Computed lattice parameter b and band gap for crystals of space group Cmmm that contain oxygen

Calculated values of the lattice parameter b and band gap for 7 crystals of space group Cmmm that contain oxygen are summarized below. The calculations used PBEsol+U as implemented in VASP.

| crystal | b (Å) | band gap (eV) |
|---|---|---|
| LaWO4 | 7.151 | 0.000 |
| NbMoO4 | 7.009 | 0.000 |
| ScWO4 | 6.961 | 0.000 |
| LuWO4 | 6.851 | 0.000 |
| HfSn3O8 | 6.783 | 1.820 |
| GeSnO4 | 6.580 | 0.834 |
| SiGeO4 | 6.145 | 2.836 |

The largest lattice parameter b in the table belongs to LaWO4 (7.151 Å), and the smallest to SiGeO4 (6.145 Å). Crystals with a larger lattice parameter b tend to have a smaller band gap, although the trend is not strict. An example that departs from the trend is HfSn3O8. Its lattice parameter b of 6.783 Å lies above the 6.580 Å of GeSnO4, yet its band gap is larger: 1.820 eV against 0.834 eV.